Table of mean nearest-neighbour distance and density for crystals that contain platinum

The table below gives the mean nearest-neighbour distance and density of 9 crystals that contain platinum, which I calculated with SevenNet-0 in SevenNet 0.13.0. The mean atomic mass is not a calculated result but follows directly from the formula.

```
crystal     structure  mean atomic mass (u)  mean nearest-neighbour distance (Å)  density (g/cm³)
Co3PtSi4           R3                    61                                 2.34              8.4
Cr2PtW           Ama2                   121                                 2.46             14.3
Al2CuPt          P2_1                    78                                 2.54              9.0
PtGe        NiAs type                   134                                 2.63             12.4
CrPt3      Cu3Au type                   159                                 2.77             17.6
PtSn        NiAs type                   157                                 2.77             12.4
PtPb        NiAs type                   201                                 2.84             14.5
Pt3Sn      Cu3Au type                   176                                 2.87             17.4
Y2PdPtBi2         R3m                   150                                 2.91              9.7
```

Where the mean atomic mass is higher, the mean nearest-neighbour distance tends to be larger too. CrPt3 and Y2PdPtBi2 go against this: CrPt3 has the higher mean atomic mass of the two (159 u against 150 u), yet its mean nearest-neighbour distance is smaller (2.77 Å against 2.91 Å). I find the largest value of mean nearest-neighbour distance for Y2PdPtBi2, 2.91 Å, and the smallest for Co3PtSi4, 2.34 Å. I find a steady increase in mean nearest-neighbour distance as one element moves down its group: PtGe 2.63 Å, PtSn 2.77 Å, PtPb 2.84 Å.